Debye temperature, formation energy and lattice parameter a for a set of crystals of space group Pmm2 that contain sulfur

The Debye temperature, formation energy and lattice parameter a of 11 crystals of space group Pmm2 that contain sulfur were obtained from MACE-MPA-0 calculations run in MACE, and the results are tabulated here.

```
crystal      elastic Debye temperature (K)  formation energy (eV/atom)  a (Å)
Zn4TeSeS2                           260.91                      −0.671   4.04
InCuSO                              239.47                      −0.716   3.69
InCuSeS                             234.36                      −0.468   4.05
PdPtS2                              226.37                      −0.432   3.52
ZnHgSeS                             194.71                      −0.448   4.07
CdCuSeS                             191.60                      −0.331   4.03
ZnCd3Te2SeS                         184.28                      −0.547   4.40
Mg2CdHgTe3S                         175.95                      −0.659   4.58
Cd4Te2SeS                           168.09                      −0.540   4.49
SnPbSeS                             157.94                      −0.486   4.23
CdHg3Te3S                           144.67                      −0.238   4.61
```

In most cases, a larger lattice parameter a went with a lower Debye temperature. One counterexample was Zn4TeSeS2, whose lattice parameter a of 4.04 Å was larger than that of PdPtS2, at 3.52 Å. Its Debye temperature, 260.91 K, was nevertheless higher than the 226.37 K found for PdPtS2. The values for InCuSeS and CdCuSeS did not follow the tendency either. The lattice parameter a was 4.05 Å for InCuSeS and 4.03 Å for CdCuSeS, so it was larger for InCuSeS, and yet the Debye temperature of InCuSeS, at 234.36 K, was higher than the 191.60 K of CdCuSeS. For Zn4TeSeS2 the lattice parameter a was 4.04 Å and the Debye temperature 260.91 K. For ZnHgSeS the lattice parameter a was almost the same, 4.07 Å, while the Debye temperature was clearly different, 194.71 K. Calculations of this kind did not show whether all of these crystals can be made, and some of them exist only on paper.